This memo covers 12 crystals that contain nitrogen. Their mean nearest-neighbour distance, entropy at 298 K and c-axis thermal expansion coefficient at 300 K were calculated with VASP using PBEsol, and the results are tabulated below. Unlike the other columns, the mean atomic mass is fixed by the formula and not calculated.

```
crystal,structure,mean nearest-neighbour distance (Å),entropy at 298 K (J/(K·mol of atoms)),mean atomic mass (u),c-axis thermal expansion coefficient at 300 K (×10⁻⁶/K)
TaW2N3,R32,2.192,21,98.4,6
InBAsN,R3m,1.834,20,53.6,5
ScAlIn2N4,R-3m,2.203,19,44.7,9
TaN,NiAs type,2.222,19,97.5,2
ScGaN2,R-3m,2.163,18,35.7,11
Sc3InN4,I4/mmm,2.230,18,38.2,9
Sc3AlN4,I4/mmm,2.147,16,27.2,5
NbN,NiAs type,2.193,15,53.5,2
TiNbN2,P-6m2,2.144,15,42.2,5
NbN,I4_1md,2.205,14,53.5,4
GaAlN2,R3m,1.905,13,31.2,4
AlN,wurtzite,1.891,10,20.5,3
```

There is a general tendency for the mean atomic mass to be higher where the entropy at 298 K is higher. Compare ScGaN2 with NbN (I4_1md): entropy at 298 K 18 J/(K·mol of atoms) against 14 J/(K·mol of atoms), mean atomic mass 35.7 u against 53.5 u. Here the higher entropy at 298 K comes with a lower mean atomic mass, contrary to the tendency.